Sulfur vacancies: maximum gap near the Fermi level and defect formation energy

Calculations with r2SCAN+D3(BJ) in GPAW 26.7.0 gave the maximum gap near the Fermi level and defect formation energy of 12 sulfur vacancies shown in the table.

\begin{tabular}{lrrrr}
\hline
crystal & crystal structure & defect & max. gap near the Fermi level (eV) & defect formation energy (eV) \\
\hline
BiSBr & Pnma & S vacancy, cell of 23 atoms & 1.8 & 1.83 \\
Hf3TiS8 & P2/m & S vacancy (site 2 of 3), cell of 23 atoms & 1.3 & 3.20 \\
Ga3InS4 & P3m1 & S vacancy (site 4 of 4), cell of 31 atoms & 0.6 & 3.59 \\
Mo4TeSe4S3 & Pm & S vacancy (site 3 of 3), cell of 23 atoms & 0.2 & 3.65 \\
W2Se3S & C2/m & S vacancy, cell of 23 atoms & 0.6 & 3.80 \\
HfS2 & CdI2 type & S vacancy, cell of 26 atoms & 1.6 & 1.66 \\
WMoSe2S2 & Pm & S vacancy (site 2 of 4), cell of 23 atoms & 0.5 & 3.63 \\
Mo2SeS3 & Pmm2 & S vacancy (site 2 of 3), cell of 23 atoms & 0.3 & 3.32 \\
Sn4SeS7 & Cm & S vacancy (site 3 of 7), cell of 23 atoms & 0.7 & 2.13 \\
W3MoS8 & Pmm2 & S vacancy (site 3 of 4), cell of 23 atoms & 0.5 & 3.56 \\
SiS2 & Ibam & S vacancy, cell of 35 atoms & 3.1 & 2.71 \\
Ga2SeS & R3m & S vacancy, cell of 27 atoms & 0.9 & 3.61 \\
\hline
\end{tabular}

The largest value of maximum gap near the Fermi level belongs to the S vacancy in SiS2 (3.1 eV), the smallest to the S vacancy in Mo4TeSe4S3 (0.2 eV). The data show a general tendency for defect formation energy to fall as maximum gap near the Fermi level rises. The S vacancy in W2Se3S departs from the tendency relative to the S vacancy in Mo2SeS3: maximum gap near the Fermi level 0.6 eV against 0.3 eV, defect formation energy 3.80 eV against 3.32 eV. Its defect formation energy is thus higher although its maximum gap near the Fermi level is larger. The 6 crystals that contain selenium have a mean maximum gap near the Fermi level of 0.5 eV. For the others, the mean is 1.5 eV. Each defect is neutral, and its energy is computed for atoms exchanged with the pure elements.